The table brings together 8 crystals of two elements and their mean nearest-neighbour distance and maximum zone-centre phonon frequency without LO shift, every figure the result of a calculation with LDA, run in CP2K 2026.2.

```
crystal  structure  mean nearest-neighbour distance (Å)  max. phonon at Γ, no LO shift (cm⁻¹)
BiTe     rock salt                                3.187                                   101
V3As         Pm-3n                                2.385                                   310
CoSi2     fluorite                                2.284                                   347
GaP           R-3m                                2.273                                   466
Si3Ge       Pmn2_1                                2.340                                   504
Ag2O         Pn-3m                                2.023                                   597
In2O3         R-3c                                2.121                                   605
BiO2          C2/c                                2.117                                   633
```

The maximum zone-centre phonon frequency without LO shift spans the range from 101 cm⁻¹ for BiTe to 633 cm⁻¹ for BiO2. On the whole, crystals with a higher maximum zone-centre phonon frequency without LO shift have a smaller mean nearest-neighbour distance, though the rule is not strict. One pair that breaks the pattern is Si3Ge and CoSi2. Although Si3Ge has a higher maximum zone-centre phonon frequency without LO shift (504 cm⁻¹, compared with 347 cm⁻¹ for CoSi2), its mean nearest-neighbour distance is larger (2.340 Å, compared with 2.284 Å). Among the 3 crystals that contain oxygen, the mean maximum zone-centre phonon frequency without LO shift comes to 612 cm⁻¹, whereas the other crystals average 346 cm⁻¹.